Calculated minimum direct gap and formation energy of crystals of space group Amm2

Calculations with PBEsol in VASP provided the minimum direct gap and formation energy of the 8 crystals of space group Amm2 listed here.

```json
[
  {"crystal": "Hf3SiO8", "minimum direct gap (eV)": 3.6, "formation energy (eV/atom)": -3.2407},
  {"crystal": "ZrHf2Pb3O9", "minimum direct gap (eV)": 2.8, "formation energy (eV/atom)": -2.6280},
  {"crystal": "Nb6PbO16", "minimum direct gap (eV)": 2.3, "formation energy (eV/atom)": -2.6484},
  {"crystal": "Tl2BrCl", "minimum direct gap (eV)": 1.9, "formation energy (eV/atom)": -0.9214},
  {"crystal": "HfSi3C4", "minimum direct gap (eV)": 1.6, "formation energy (eV/atom)": -0.0539},
  {"crystal": "TaVSb2O10", "minimum direct gap (eV)": 1.3, "formation energy (eV/atom)": -1.8572},
  {"crystal": "B4AsP3", "minimum direct gap (eV)": 1.2, "formation energy (eV/atom)": -0.3202},
  {"crystal": "Al3GaSb2As2", "minimum direct gap (eV)": 0.4, "formation energy (eV/atom)": -0.2233}
]
```

Crystals with a higher formation energy mostly have a smaller minimum direct gap. HfSi3C4 and B4AsP3 run against this tendency. The formation energy is −0.0539 eV/atom for HfSi3C4 and −0.3202 eV/atom for B4AsP3, but the minimum direct gap of HfSi3C4, 1.6 eV, is larger than that of B4AsP3, 1.2 eV. The highest formation energy belongs to HfSi3C4 (−0.0539 eV/atom). The lowest belongs to Hf3SiO8 (−3.2407 eV/atom). Of the crystals in the table, 4 contain oxygen. Their mean formation energy is −2.5936 eV/atom, while the others average −0.3797 eV/atom.